## Calculated density and lattice parameter a of crystals of space group Imm2 that contain antimony

This table collects calculated density and lattice parameter a for 9 crystals of space group Imm2 that contain antimony. The calculations were carried out in CP2K 2026.2 with PBE+D4. The mean atomic mass in the table is not a calculated result, as it follows directly from the chemical formula. Whether each of these crystals can be made is not something this type of calculation can show, and some of them exist only on paper.

```
crystal     density (g/cm³)  mean atomic mass (u)  a (Å)
GaIn4Sb5              5.569                 113.8   4.58
AlIn2Sb2As            5.182                  95.8   4.42
AlGa3InSb5            5.264                  96.0   4.42
Al4GaSb5              4.486                  78.6   4.36
In3SbP2               5.106                  88.0   4.33
AlGa2SbAs2            4.865                  73.0   4.14
In3SbPN               5.708                  85.2   4.02
Ga3SbPN               5.362                  62.7   3.70
Al3SbPN               3.709                  41.3   3.64
```

The lattice parameter a is largest for GaIn4Sb5, at 4.58 Å, and smallest for Al3SbPN, at 3.64 Å. The data suggest that the mean atomic mass tends to increase with the lattice parameter a, even if not every crystal follows this. Al4GaSb5 goes against this. Its lattice parameter a is larger than that of In3SbP2 (4.36 Å against 4.33 Å), yet its mean atomic mass is lower (78.6 u against 88.0 u). The series Al3SbPN 3.64 Å, Ga3SbPN 3.70 Å, In3SbPN 4.02 Å replaces one element by the next one down the same group, and the lattice parameter a increases every time. The 3 crystals that contain nitrogen have a mean lattice parameter a of 3.79 Å, whereas the others have a mean of 4.38 Å.